Crystals that contain copper, calculated density, maximum zone-centre phonon frequency without LO shift and longitudinal speed of sound

Below are density, maximum zone-centre phonon frequency without LO shift and longitudinal speed of sound of 16 crystals that contain copper. All values were calculated with PBEsol in VASP.

```
crystal     structure  density (g/cm³)  max. phonon at Γ, no LO shift (cm⁻¹)  longitudinal speed of sound (km/s)
CuPt2W         P4/mmm           18.674                                   221                                4.75
CuAgIrRu         P4mm           13.862                                   254                                5.06
CuAuPd4Sn2       Pmmm           12.104                                   201                                4.18
TiCu4Ir         F-43m           11.111                                   405                                5.21
CuPtSb2         P-3m1           10.505                                   217                                3.83
CuAuSn2         P-3m1           10.142                                   206                                3.65
ZrInCu2       Heusler            8.658                                   193                                4.89
CoCuSn2         P-3m1            8.646                                   249                                4.55
TlCuSeS          Pmm2            6.706                                   255                                3.62
TaAl5CuMo      P4/mmm            6.615                                   372                                6.42
GaInCu2O4       P-3m1            6.338                                   724                                5.67
Cu2HgI4         P-42m            6.171                                   150                                2.43
ScCu2Si2       I4/mmm            5.305                                   521                                6.59
AlCuO2       P6_3/mmc            5.127                                   834                                7.54
ScAlCu2O4        P2/m            4.851                                   719                                7.07
K3Cu3P2          R-3m            3.414                                   375                                3.80
```

A higher maximum zone-centre phonon frequency without LO shift is mostly found in crystals whose longitudinal speed of sound is higher. ZrInCu2 does not fit this trend. Its longitudinal speed of sound is higher than that of TlCuSeS (4.89 km/s against 3.62 km/s), yet its maximum zone-centre phonon frequency without LO shift is lower (193 cm⁻¹ against 255 cm⁻¹). The maximum zone-centre phonon frequency without LO shift is highest for AlCuO2, at 834 cm⁻¹, and lowest for Cu2HgI4, at 150 cm⁻¹. Among the 3 crystals that contain oxygen, the mean maximum zone-centre phonon frequency without LO shift is 759 cm⁻¹. Among the others it is 278 cm⁻¹.